# The mean nearest-neighbour distance, degree of spin polarisation near the Fermi level and density of crystals of space group C2/m that contain palladium

The table below lists the mean nearest-neighbour distance, degree of spin polarisation near the Fermi level and density of 18 crystals of space group C2/m that contain palladium, all calculated with PBEsol in VASP 6.6.1.

\begin{tabular}{lrrr}
\hline
crystal & mean nearest-neighbour distance (Å) & degree of spin polarisation (\%) & density (g/cm³) \\
\hline
FeCo2Pd2 & 2.480 & 71.27 & 10.3 \\
Co6Pd & 2.415 & 72.94 & 9.9 \\
Co5Pd2 & 2.448 & 70.82 & 10.3 \\
MnCoPd2 & 2.624 & 53.73 & 10.1 \\
Fe2PdPt & 2.644 & 58.55 & 12.8 \\
Co5Pd3 & 2.507 & 73.43 & 10.5 \\
Co3Pd2 & 2.493 & 72.27 & 10.6 \\
Co3Pd & 2.440 & 72.25 & 10.2 \\
Ni3Pd2 & 2.507 & 78.65 & 10.6 \\
Fe3Pd & 2.540 & 66.82 & 9.2 \\
Co2PdPt & 2.604 & 69.20 & 13.5 \\
Ni7Pd & 2.450 & 79.41 & 9.8 \\
Fe3Ni2Pd & 2.460 & 56.39 & 9.3 \\
FePd3 & 2.649 & 59.73 & 11.1 \\
Ni5Pd2 & 2.518 & 79.72 & 10.3 \\
Ni3Pd & 2.473 & 79.19 & 10.2 \\
Ni4Pd & 2.441 & 80.01 & 10.0 \\
FeAgPd2O4 & 1.938 & 26.51 & 7.4 \\
\hline
\end{tabular}

The degree of spin polarisation near the Fermi level ranges from 26.51 % for FeAgPd2O4 to 80.01 % for Ni4Pd. The degree of spin polarisation near the Fermi level and the mean nearest-neighbour distance do not appear to be related in any consistent way for these crystals.